Crystals that contain gallium: density, formation energy and volume per atom

We calculated the density, formation energy and volume per atom of 9 crystals that contain gallium with PET-OMat-S, using UPET 0.3.1, and collected the results in the table below.

| crystal | structure | density (g/cm³) | formation energy (eV/atom) | volume per atom (Å³) |
|---|---|---|---|---|
| YSc3GaN5 | R3m | 5.1 | -1.49 | 11.8 |
| Ga3Co | P4_2/mnm | 7.0 | -0.26 | 16.0 |
| Al2GaPt2 | P3m1 | 10.4 | -0.86 | 16.5 |
| AlGa2P3 | C2 | 3.4 | -0.49 | 20.9 |
| Al3GaP4 | Cc | 2.7 | -0.58 | 20.9 |
| GaAuSn | I4mm | 10.0 | -0.06 | 21.4 |
| AlGa3As2P2 | Fmm2 | 4.2 | -0.41 | 22.2 |
| Ga2AgS4 | I4/mmm | 4.0 | 0.11 | 22.3 |
| TiGa3In2Sb6 | Pmm2 | 5.2 | -0.05 | 32.5 |

On the whole, the formation energy and the volume per atom rise together, though not in every case. Ga3Co and Al3GaP4 are an exception. Ga3Co has a higher formation energy than Al3GaP4 (-0.26 eV/atom and -0.58 eV/atom), but a smaller volume per atom (16.0 Å³ and 20.9 Å³). The range of volume per atom runs from 11.8 Å³ for YSc3GaN5 up to 32.5 Å³ for TiGa3In2Sb6.